## Crystals that contain scandium: band gaps

Below are calculated band gaps for 7 crystals that contain scandium. The values come from PBEsol calculations run in FLEUR MaX-R8.1. The structures used here come from an earlier relaxation with PBE. No calculation is involved in the mean atomic mass. It is fixed by the formula.

| crystal | structure | band gap (eV) | mean atomic mass (u) |
|---|---|---|---|
| LaScO3 | P3m1 | 3.43 | 46.37 |
| YSc2Ga2InN6 | C2 | 1.68 | 43.09 |
| ScAlInN3 | I4mm | 0.81 | 38.13 |
| Sc2InN3 | I4/mmm | 0.52 | 41.13 |
| Sc2AlN3 | C2/m | 0.43 | 26.49 |
| ScTiB4 | Immm | 0.00 | 22.68 |
| YScN2 | P4/mmm | 0.00 | 40.47 |

Where the band gap is larger, the mean atomic mass is usually higher too. The trend does not hold for Sc2AlN3 compared with YScN2. With a band gap of 0.43 eV against 0.00 eV, Sc2AlN3 still has the lower mean atomic mass, 26.49 u against 40.47 u.